### Tin vacancies in crystals that contain oxygen: computed maximum shift of a host atom, outward shift of the neighbours and defect formation energy

The table below lists maximum shift of a host atom, outward shift of the neighbours and defect formation energy for 8 tin vacancies in crystals that contain oxygen, all calculated with MACE-MPA-0 in MACE.

\begin{tabular}{lrrrrr}
\hline
crystal & crystal structure & defect & max. shift of a host atom (Å) & mean outward shift of neighbours (Å) & defect formation energy (eV) \\
\hline
Rb2Sn2O3 & R-3m & Sn vacancy, cell of 27 atoms & 1.00 & 0.509 & 2.3 \\
SnO2 & I4\_1/amd & Sn vacancy, cell of 29 atoms & 0.09 & 0.002 & 5.4 \\
BaSnO3 & cubic perovskite & Sn vacancy, cell of 39 atoms & 0.10 & 0.090 & 9.2 \\
Na4SnO4 & P-1 & Sn vacancy, cell of 35 atoms & 0.83 & 0.362 & 9.9 \\
Mg2GeSnO6 & R3 & Sn vacancy, cell of 39 atoms & 0.42 & 0.204 & 10.2 \\
Cd2SnO4 & Pbam & Sn vacancy, cell of 27 atoms & 0.36 & 0.276 & 10.4 \\
TiSn3O8 & Cmmm & Sn vacancy (site 1 of 2), cell of 23 atoms & 0.45 & 0.137 & 11.0 \\
GeSn3O8 & Immm & Sn vacancy (site 1 of 2), cell of 23 atoms & 0.10 & 0.059 & 11.3 \\
\hline
\end{tabular}

Knowing the defect formation energy of a crystal here tells you little about its outward shift of the neighbours. The defect formation energy is highest for the Sn vacancy in GeSn3O8, at 11.3 eV, and lowest for the Sn vacancy in Rb2Sn2O3, at 2.3 eV.